Computed defect formation energy and maximum shift of a host atom for a set of point defects in crystals that contain tellurium

The table below lists the defect formation energy and maximum shift of a host atom of 12 point defects in crystals that contain tellurium, as calculated with rVV10 in the unnamed code.

| crystal | crystal structure | defect | defect formation energy (eV) | max. shift of a host atom (Å) |
|---|---|---|---|---|
| Mo2TeS3 | P3m1 | Mo-on-Te antisite, cell of 24 atoms | 3.3 | 0.1 |
| W4Te3Se5 | Cm | Se-on-Te antisite (site 1 of 3), cell of 24 atoms | -0.7 | 0.0 |
| Ge2SnSb6Te9S3 | Cm | Te-on-Sb antisite (site 2 of 4), cell of 42 atoms | 1.0 | 0.3 |
| ScGeSbTe4 | R3m | Sc-on-Sb antisite, cell of 28 atoms | -2.5 | 0.3 |
| Ge4TeSeS2 | Pm | Ge vacancy (site 1 of 4), cell of 31 atoms | 1.0 | 0.2 |
| Hf5Te3Se7 | P3m1 | Te vacancy (site 1 of 3), cell of 44 atoms | 2.6 | 0.3 |
| Zr3Te2Se4 | P3m1 | F interstitial, cell of 37 atoms | -2.4 | 0.5 |
| SnPbTeSe2 | R3m | Pb vacancy, cell of 34 atoms | 2.1 | 0.8 |
| GeSb2Te3Se | R3m | Te vacancy (next to 6 Sb), −1.5% biaxial strain in the (0001) plane, cell of 27 atoms | 1.4 | 0.7 |
| GaAuSb2Te5 | P3m1 | Au vacancy, cell of 35 atoms | 0.3 | 0.2 |
| Bi2Sb2Te5S | Cm | Sb vacancy (site 1 of 2), cell of 29 atoms | 2.2 | 0.1 |
| CuTe | Pmmn | Te vacancy, cell of 31 atoms | 1.1 | 0.7 |

The defect formation energies range from -2.5 eV for the Sc-on-Sb antisite in ScGeSbTe4 to 3.3 eV for the Mo-on-Te antisite in Mo2TeS3. No clear relation between maximum shift of a host atom and defect formation energy is apparent in this table. Separating the 4 crystals that contain sulfur from the others gives mean defect formation energies of 1.9 eV and 0.2 eV, respectively.